The table lists 14 crystals that contain silver with their Drude plasma energy and Fermi velocity. All values were calculated with r2SCAN in the unnamed plane-wave code.

```
crystal	structure	Drude plasma energy (eV)	mean Fermi velocity (×10⁵ m/s)
Zn2CuAg	P4/mmm	9.1	12.56
Ag2Au	R-3m	8.7	13.51
Ag3Sn	Cu3Au type	8.1	12.17
Ag3Ir	P-6m2	7.1	5.14
AgAu2Sn	P4/mmm	7.0	10.42
Cu2AgPt	P4mm	6.9	8.66
AgMo3	Cmmm	6.6	6.01
AlCuAgIr	P3m1	6.4	7.08
TiAg3	P4/mmm	5.3	4.07
La2CuAg	P4/mmm	4.6	4.21
Zr2Ag	I4/mmm	3.9	4.37
TiAgRuW	P4mm	3.6	3.65
TiIn2Ag	P3m1	3.0	2.87
TaAgPtRu	F-43m	2.9	4.91
```

Zn2CuAg has the highest Drude plasma energy in the table, at 9.1 eV. TaAgPtRu has the lowest Drude plasma energy, at 2.9 eV. Compare the Drude plasma energy with the Fermi velocity. In most cases the crystal whose Drude plasma energy is higher also has the higher Fermi velocity. TiAg3 is an exception. Its Drude plasma energy is higher than that of TaAgPtRu (5.3 eV against 2.9 eV). Yet its Fermi velocity is lower: 4.07 ×10⁵ m/s against 4.91 ×10⁵ m/s. Ag3Ir and Cu2AgPt also break the pattern. Ag3Ir has the higher Drude plasma energy, at 7.1 eV against 6.9 eV. Yet its Fermi velocity is lower: 5.14 ×10⁵ m/s against 8.66 ×10⁵ m/s. Ag3Ir and AgAu2Sn have almost the same Drude plasma energy: 7.1 eV and 7.0 eV. Their Fermi velocity differs clearly, 5.14 ×10⁵ m/s against 10.42 ×10⁵ m/s.